Record of formation energy and maximum atomic spin moment for crystals of four elements

For 10 crystals of four elements, the formation energy and maximum atomic spin moment were calculated with PBEsol using VASP. The results are tabulated below. The column for mean atomic mass came from the chemical formula alone, not from any calculation.

```
crystal       structure  formation energy (eV/atom)  max. spin moment of an atom (μB)  mean atomic mass (u)
HfTi2NbO8          Cmmm                     -3.1271                             0.249                  41.3
La2TiMnO6         Fm-3m                     -3.0315                             1.310                  47.7
Ti2TaVO8           Pmmm                     -2.8706                             1.332                  38.0
MnZnCl2F2          Cmmm                     -1.6229                             4.421                  38.2
Sc2MnSiN4         P-6m2                     -0.8844                             3.624                  28.6
TiCrWN3           P-3m1                     -0.8574                             2.011                  54.3
Lu2Fe3Ru3Si4       P2/m                     -0.6462                             1.403                  77.8
LaZnCo2Ni2         Ama2                     -0.1674                             1.115                  73.3
Fe2CuPtB4            Pm                     -0.1466                             0.612                  51.7
Co3Ni4Pd8Pt         R3m                      0.0549                             1.950                  91.1
```

The formation energy was highest for Co3Ni4Pd8Pt (0.0549 eV/atom) and lowest for HfTi2NbO8 (-3.1271 eV/atom). Crystals with a higher mean atomic mass mostly had a higher formation energy as well. Against this tendency, the formation energy of HfTi2NbO8 (-3.1271 eV/atom) was lower than that of Sc2MnSiN4 (-0.8844 eV/atom), even though HfTi2NbO8 had the higher mean atomic mass (41.3 u against 28.6 u).